The gap between filled and empty levels and defect formation energy of tellurium vacancies

Below are 11 tellurium vacancies with their gap between filled and empty levels and defect formation energy. Every value comes from a rev-vdW-DF2 calculation in Quantum ESPRESSO 7.5.

| crystal | crystal structure | defect | gap between filled and empty levels (eV) | defect formation energy (eV) |
|---|---|---|---|---|
| Mo4Te7Se | Pm | Te vacancy (site 7 of 7), cell of 23 atoms | 0.04 | 2.90 |
| WMo3Te8 | Imm2 | Te vacancy (site 4 of 4), cell of 23 atoms | 0.24 | 2.81 |
| Mo4Te5S3 | Pm | Te vacancy (site 1 of 5), cell of 23 atoms | 0.00 | 2.58 |
| Mo2Te3Se | P3m1 | Te vacancy (site 1 of 3), cell of 23 atoms | 0.18 | 2.56 |
| Ge2Bi2Te5 | P-3m1 | Te vacancy (next to 6 Ge), cell of 35 atoms | 0.00 | 2.32 |
| W2Mo2Te5Se3 | P3m1 | Te vacancy (site 5 of 5), cell of 35 atoms | 0.51 | 2.19 |
| WMoTe2Se2 | P3m1 | Te vacancy (site 3 of 4), cell of 35 atoms | 0.13 | 2.04 |
| W2TeSe3 | P-3m1 | Te vacancy, cell of 35 atoms | 0.56 | 1.87 |
| Mo4Te3Se3S2 | P3m1 | Te vacancy (site 2 of 3), cell of 35 atoms | 0.13 | 1.86 |
| SnBiSbTe4 | R3m | Te vacancy (next to 3 Sb), cell of 27 atoms | 0.23 | 1.66 |
| Ge2SbAsTe5 | P3m1 | Te vacancy (next to 3 Sb), cell of 35 atoms | 0.00 | 1.43 |

The defect formation energy ranges from 1.43 eV for the Te vacancy in Ge2SbAsTe5 to 2.90 eV for the Te vacancy in Mo4Te7Se. Sorting by gap between filled and empty levels leaves the defect formation energy without a recognisable pattern. For the defect formation energy, the mean is 2.42 eV over the 7 crystals that contain molybdenum and 1.82 eV over all others. Each defect is neutral. Atoms removed or added are exchanged with the pure elements, and the energies refer to this exchange.